Listed below are 10 point defects in crystals that contain magnesium together with their maximum gap near the Fermi level and distance to the site's neighbours. All values were obtained from PBEsol calculations performed in VASP.

```
crystal    crystal structure                                                                defect  max. gap near the Fermi level (eV)  mean distance to neighbours (Å)
MgZn2CdO4                 Pm                                                               6.25% N                                0.26                           2.0561
MgZn7O8                 P3m1                                            In-doped, cell of 48 atoms                                0.40                           2.1007
MgHgS2                   R3m  Tl-doped, +1.5% biaxial strain in the (0001) plane, cell of 28 atoms                                0.60                           2.6694
Mg2Zn3O5                 R3m                                                              11.1% Ga                                0.78                           1.8931
Mg3Zn5O8                P3m1                                            Ga-doped, cell of 48 atoms                                0.87                           1.8955
Mg3CdO4                P-4m2                                            Ga-doped, cell of 32 atoms                                1.45                           1.8889
MgZn2O3                   R3                                                              16.7% Cl                                1.46                           2.4519
Mg2ZnCdS4                 Pm                                            Cl-doped, cell of 32 atoms                                1.75                           2.8243
MgAl2O4                  R3m                                            Sn-doped, cell of 28 atoms                                2.33                           2.0898
MgTa2O6             P4_2/mnm                                                              12.5% Zr                                3.06                           2.0789
```

In this table, the distance to the site's neighbours and the maximum gap near the Fermi level show no clear relation. Averaged over the 6 crystals that contain zinc, the maximum gap near the Fermi level is 0.92 eV, while the remaining crystals average 1.86 eV.

MgTa2O6 with 12.5% Zr shows the largest maximum gap near the Fermi level in the set, 3.06 eV, while MgZn2CdO4 with 6.25% N shows the smallest, 0.26 eV. Although their distance to the site's neighbours is almost equal, 2.1007 Å for In-doped MgZn7O8 and 2.0789 Å for MgTa2O6 with 12.5% Zr, the maximum gap near the Fermi level differs markedly: 0.40 eV against 3.06 eV.